## Gap between filled and empty levels and outward shift of the neighbours across oxygen vacancies in crystals that contain oxygen

For 18 oxygen vacancies in crystals that contain oxygen the gap between filled and empty levels and outward shift of the neighbours were computed with PBE, using VASP, and the results are listed below.

```
crystal    crystal structure                                               defect  gap between filled and empty levels (eV)  mean outward shift of neighbours (Å)
SiGe3O8                   C2            O vacancy (site 4 of 4), cell of 23 atoms                                      3.65                                -0.284
TiSi2O6                 C222           O vacancy (next to 2 Si), cell of 35 atoms                                      3.57                                -0.302
Hf3GeO8                P-43m            O vacancy (4-fold site), cell of 23 atoms                                      3.12                                -0.328
SiGeN2O                   Cm           O vacancy (next to 2 Ge), cell of 29 atoms                                      2.90                                -0.263
Al2GaInO6                 Cm            O vacancy (site 3 of 6), cell of 29 atoms                                      2.35                                 0.071
TaAsO5                  Pnma            O vacancy (site 1 of 4), cell of 27 atoms                                      2.17                                -0.282
Mg5ZnO6                 C2/m           O vacancy (next to 6 Mg), cell of 35 atoms                                      1.80                                 0.017
MgZn4O5                   Cm            O vacancy (site 2 of 5), cell of 29 atoms                                      1.74                                -0.097
MgZn5O6                   R3            O vacancy (site 4 of 4), cell of 23 atoms                                      1.35                                -0.192
AlInCdO4                 R3m            O vacancy (site 1 of 4), cell of 27 atoms                                      1.34                                -0.089
MgZn3O4                I-42m                          O vacancy, cell of 31 atoms                                      1.31                                -0.132
ZnCdO2                    Cm            O vacancy (site 4 of 6), cell of 35 atoms                                      0.94                                -0.054
ZnCdSnO4                Pmma            O vacancy (3-fold site), cell of 27 atoms                                      0.60                                -0.094
MgAlInO4                 R3m  O vacancy (next to 1 Al and 3 Mg), cell of 27 atoms                                      0.44                                -0.013
TaNbO5                P2_1/m            O vacancy (site 3 of 4), cell of 27 atoms                                      0.23                                -0.006
SrTiO3                  P4mm            O vacancy (4-fold site), cell of 39 atoms                                      0.00                                 0.180
In2O3                   R-3c                          O vacancy, cell of 29 atoms                                      0.00                                -0.051
KNbO3                   Amm2            O vacancy (6-fold site), cell of 29 atoms                                      0.00                                 0.344
```

At the top end of the outward shift of the neighbours column sits the O vacancy in KNbO3 with 0.344 Å. At the bottom end sits the O vacancy in Hf3GeO8 with -0.328 Å. The gap between filled and empty levels and the outward shift of the neighbours broadly run in opposite directions here. A larger gap between filled and empty levels usually means a smaller outward shift of the neighbours, though not in every case. The O vacancy in Al2GaInO6 goes against this. Its gap between filled and empty levels is larger than that of the O vacancy in ZnCdSnO4 (2.35 eV against 0.60 eV), yet its outward shift of the neighbours is larger (0.071 Å against -0.094 Å). The mean outward shift of the neighbours is -0.292 Å for the 3 crystals that contain germanium and -0.047 Å for all the others.